This memo covers 14 crystals of four elements. For each one the table gives the mean nearest-neighbour distance, density and minimum optical phonon frequency, calculated with PET-OMat-S in UPET.

```
crystal       structure  mean nearest-neighbour distance (Å)  density (g/cm³)  min. optical phonon at Γ (cm⁻¹)
Y2MnFeO6          P-6m2                               2.0231            4.945                               79
Ba2LaSbO6           R-3                               2.2202            6.314                               48
Sc2AlIn2N5          R3m                               2.2297            6.006                               88
VCo2MoAs4         P-6m2                               2.4172            7.858                               92
AlNiPtAs         Pmn2_1                               2.4608            9.738                               63
Ga2In2SbP3           Cm                               2.4800            4.710                               41
Mg2ZrSnS6            R3                               2.5427            3.469                               71
Al2In4Sb3P3        P3m1                               2.6009            4.603                               27
Al3Ga3Sb4As2       Pmm2                               2.6046            4.595                               44
Mg3Zn2Cd3S8        C2/m                               2.6125            4.417                               12
Ge6Te2Se3S         C2/m                               2.7603            5.523                             -123
Mn2GaAg4Si         R-3m                               2.7639            8.093                               42
Cs2Ag2IBr5         Fmm2                               2.8752            4.569                               11
BaSrZr2Se6        P-6m2                               2.8761            5.149                              -83
```

Of all entries, VCo2MoAs4 shows the highest minimum optical phonon frequency (92 cm⁻¹), while Ge6Te2Se3S shows the lowest minimum optical phonon frequency (-123 cm⁻¹). Sorting the table by mean nearest-neighbour distance puts most crystals in roughly the reverse order by minimum optical phonon frequency, so a larger mean nearest-neighbour distance usually means a lower minimum optical phonon frequency. An example against the trend: VCo2MoAs4 has a larger mean nearest-neighbour distance than Y2MnFeO6, 2.4172 Å compared with 2.0231 Å, and still a higher minimum optical phonon frequency, 92 cm⁻¹ compared with 79 cm⁻¹. Negative entries in the phonon table are imaginary frequencies, not real negative ones. I read each of them as a sign that the structure is unstable in this form.